The work function and density of states near the Fermi level of films with (010) faces from calculation

The following table reports calculated values of the work function and density of states near the Fermi level for 9 films with (010) faces, obtained at the RPBE level in SIESTA. The structures had been optimised beforehand with PBEsol, a different method from that of the present calculations.

| crystal | crystal structure | film | work function (eV) | DOS within 0.2 eV of the Fermi level (states/eV per atom) |
|---|---|---|---|---|
| HfTi2CN2(010) | Imm2 | 6.5 Å | 2.7 | 0.3 |
| Au3Pt(010) | C2/m | 7.1 Å | 4.6 | 0.4 |
| GaNi2Bi(010) | Pmc2_1 | 18.0 Å | 3.9 | 0.4 |
| FeNiB2(010) | Amm2 | 7.1 Å | 4.3 | 0.5 |
| W2C(010) | Pbcn | 9.1 Å | 3.8 | 0.5 |
| TiNbO4(010) | Cmmm | 10.1 Å | 3.9 | 0.6 |
| Ni2AsP(010) | C2/m | 5.2 Å | 4.5 | 0.7 |
| TiSiGe(010) | Fdd2 | 6.5 Å | 3.6 | 1.0 |
| TiTa(010) | Cmmm | 6.9 Å | 4.1 | 1.7 |

Within this table, the density of states near the Fermi level and the work function show no clear relation to each other. The density of states near the Fermi level spans the range from 0.3 states/eV per atom for HfTi2CN2(010) to 1.7 states/eV per atom for TiTa(010). For the 4 crystals that contain titanium, the mean density of states near the Fermi level comes to 0.9 states/eV per atom, and for the remaining crystals to 0.5 states/eV per atom.